**Calculated mean nearest-neighbour distance and density for crystals that contain iron**

Here you will find 20 crystals that contain iron together with their mean nearest-neighbour distance and density. Every value comes from a PBEsol calculation run in Quantum ESPRESSO 7.5.

| crystal | mean nearest-neighbour distance (Å) | density (g/cm³) |
|---|---|---|
| FePt6Si (P4/mmm) | 2.72 | 18.2 |
| MnFePd6 (Fm-3m) | 2.72 | 10.9 |
| Nb2CrFe (P4/mmm) | 2.63 | 8.7 |
| MnFeCo3Pd3 (R-3m) | 2.61 | 10.0 |
| Fe2NiPt (Cmmm) | 2.56 | 12.4 |
| Fe2CoPt (P-6m2) | 2.50 | 12.3 |
| FeCo2 (P-3m1) | 2.45 | 9.0 |
| AlFeCo2 (Heusler) | 2.44 | 7.5 |
| Fe3Si (Fm-3m) | 2.40 | 7.7 |
| MnAlFeAs (P2_1) | 2.35 | 7.0 |
| FeSi2 (fluorite) | 2.31 | 4.9 |
| Al2Fe3Si3 (P-1) | 2.29 | 5.3 |
| KFeF3 (cubic perovskite) | 2.21 | 3.7 |
| Cr4FeNiS8 (F-43m) | 2.21 | 4.3 |
| FeNi3S8 (R-3) | 2.18 | 5.0 |
| NbFePb2O6 (P4/mmm) | 2.11 | 8.8 |
| CaFeO3 (cubic perovskite) | 2.02 | 4.6 |
| V4Fe4N (Imm2) | 1.99 | 7.6 |
| FeCo2NiB4 (Pm) | 1.95 | 7.5 |
| Cr3Fe2O8 (R3m) | 1.89 | 4.9 |

On the whole, density and mean nearest-neighbour distance rise together here: a higher density usually comes with a larger mean nearest-neighbour distance. The trend does not hold for V4Fe4N and FeSi2. V4Fe4N has a higher density than FeSi2 (7.6 g/cm³ and 4.9 g/cm³). Its mean nearest-neighbour distance of 1.99 Å is still smaller than the 2.31 Å of FeSi2. Calculations of this kind do not show whether all of these crystals can actually be made, and some of them exist only on paper.